Calculated degree of spin polarisation near the Fermi level, density of states near the Fermi level and maximum atomic spin moment for crystals that contain sulfur

Below you'll find the degree of spin polarisation near the Fermi level, density of states near the Fermi level and maximum atomic spin moment of 9 crystals that contain sulfur. Everything was calculated in CP2K at the PBE level. Just to be clear, the mean atomic mass comes from the formula, not from the calculations.

```
crystal     structure  degree of spin polarisation (%)  DOS within 0.2 eV of the Fermi level (states/eV per atom)  max. spin moment of an atom (μB)  mean atomic mass (u)
TiCrS2          P-3m1                             9.08                                                        0.7                              3.65                  41.0
Rb4VS4          P-43m                           100.00                                                        0.6                              1.11                  57.9
CrSnS4           Cmmm                            70.33                                                        0.6                              2.80                  49.8
NaLiMn2S4          Pm                           100.00                                                        0.5                              4.18                  33.5
Ti3Pb3S2O2         C2                             1.96                                                        0.5                              0.94                  86.1
Mn2TeS           R-3m                             7.23                                                        0.5                              4.65                  67.4
Mg2ZrVS6           R3                            99.99                                                        0.5                              1.38                  38.3
Co2NiSn2S2       C2/m                            18.31                                                        0.4                              0.73                  68.3
Ba2ZrVS6        P-3m1                            60.78                                                        0.4                              0.78                  60.9
```

Crystals with a higher degree of spin polarisation near the Fermi level mostly have a lower mean atomic mass. One exception is Rb4VS4 against TiCrS2: Rb4VS4 has the higher degree of spin polarisation near the Fermi level (100.00 % versus 9.08 %), but its mean atomic mass is higher, 57.9 u versus 41.0 u. If you split off the 3 crystals that contain vanadium, their average degree of spin polarisation near the Fermi level is 86.92 %, compared with 34.48 % for the others.